### Films that contain lutetium: mean nearest-neighbour distance and surface energy

Here are 12 films that contain lutetium. The mean nearest-neighbour distance and surface energy in each row come from MACE-MPA-0 calculations run in MACE.

| crystal | crystal structure | film | mean nearest-neighbour distance (Å) | surface energy (J/m²) |
|---|---|---|---|---|
| LuB2(11-20) | P6/mmm | 9.6 Å | 2.0354 | 2.5 |
| LuNi2B2C(100) | I4/mmm | 5.2 Å | 1.8319 | 2.1 |
| Lu3InN4(010) | C2/m | 8.3 Å | 2.2538 | 2.0 |
| LuGaO3(001) | C2/m | 11.9 Å | 1.9121 | 1.5 |
| LuAlO3(11-20) | R3c | 5.2 Å | 1.9210 | 1.2 |
| LaLuO3(001) | Pnma | 5.8 Å | 2.1787 | 1.2 |
| Lu2Si2O7(110) | C2/m | 15.9 Å | 1.7386 | 1.0 |
| LuPtBi(110) | half-Heusler | 11.8 Å | 2.8065 | 0.9 |
| LuGa3(111) | Cu3Au type | 4.8 Å | 2.8115 | 0.9 |
| Li2LuMg(110) | Heusler | 12.5 Å | 2.9993 | 0.7 |
| LuBi(001) | rock salt | 12.3 Å | 3.0605 | 0.4 |
| LuAgSe2(001) | P2_12_12_1 | 6.7 Å | 2.5802 | 0.4 |

Crystals with a higher surface energy mostly have a smaller mean nearest-neighbour distance. Lu2Si2O7(110) and LuB2(11-20) are one counterexample. The surface energy of LuB2(11-20) (2.5 J/m²) is higher than that of Lu2Si2O7(110) (1.0 J/m²), but the mean nearest-neighbour distance of LuB2(11-20) (2.0354 Å) is larger than that of Lu2Si2O7(110) (1.7386 Å).